Density, basal-plane Drude plasma energy, volume per atom and formation energy of crystals that contain copper

For 6 crystals that contain copper, the density, basal-plane Drude plasma energy, volume per atom and formation energy were computed at the PBEsol level in VASP and are listed here.

| crystal | structure | density (g/cm³) | basal-plane Drude plasma energy (eV) | volume per atom (Å³) | formation energy (eV/atom) |
|---|---|---|---|---|---|
| Sr2NiCuAs2 | P-6m2 | 5.782 | 4.01 | 21.413 | -0.8001 |
| ScCu2 | I4/mmm | 6.533 | 4.90 | 14.576 | -0.2478 |
| LaCu5 | P6/mmm | 8.319 | 3.95 | 15.191 | -0.1326 |
| CoNi2Cu | R-3m | 9.397 | 6.68 | 10.596 | 0.0147 |
| Cu2PtRh | P4/mmm | 13.694 | 5.79 | 12.887 | 0.0537 |
| CoCu | P4/nmm | 9.366 | 6.61 | 10.857 | 0.0943 |

Sr2NiCuAs2 came out with the largest volume per atom, 21.413 Å³, while CoNi2Cu had the smallest volume per atom, 10.596 Å³. In most cases, the crystals with the larger volume per atom showed the lower basal-plane Drude plasma energy. An exception to this was found in Sr2NiCuAs2 compared with LaCu5: 21.413 Å³ against 15.191 Å³ for the volume per atom, which is larger for Sr2NiCuAs2, but 4.01 eV against 3.95 eV for the basal-plane Drude plasma energy, which is higher for Sr2NiCuAs2.